Computed bulk modulus, Young's modulus, elastic constant C44 and Debye temperature of crystals that contain tantalum

The following 8 crystals that contain tantalum were calculated with MACE-MPA-0. The program was MACE. The table shows their bulk modulus, Young's modulus, elastic constant C44 and Debye temperature.

| crystal | structure | bulk modulus (GPa) | Young's modulus (GPa) | C44 (GPa) | elastic Debye temperature (K) |
|---|---|---|---|---|---|
| ZrTaCu | I4mm | 121.3 | 84.50 | 50.0 | 219.91 |
| TaW2Mo | P4/mmm | 332.4 | 327.25 | 101.1 | 360.17 |
| TaNbCo6 | Fm-3m | 238.2 | 292.18 | 145.6 | 469.09 |
| SrTaO3 | cubic perovskite | 182.8 | 189.43 | 48.4 | 423.72 |
| Na2TaNbO6 | Fm-3m | 182.6 | 252.51 | 72.1 | 607.73 |
| TaNbAg2O6 | P4/m | 159.6 | 202.96 | 56.1 | 456.41 |
| TaW2 | I4/mmm | 326.3 | 332.89 | 106.4 | 342.61 |
| TaW2N3 | P-62m | 462.4 | 467.91 | 148.7 | 509.20 |

At the top of the range lies TaW2N3, with an elastic constant C44 of 148.7 GPa. At the bottom lies SrTaO3, with 48.4 GPa. The Young's modulus and the elastic constant C44 tend to rise together. Where the Young's modulus is higher, the elastic constant C44 is mostly higher too.

Compare TaW2Mo and TaNbCo6. The Young's modulus of TaW2Mo is higher, at 327.25 GPa against 292.18 GPa. Yet its elastic constant C44 is lower: 101.1 GPa against 145.6 GPa. The mean elastic constant C44 is 58.9 GPa among the 3 crystals that contain oxygen. It is 110.4 GPa among all other entries.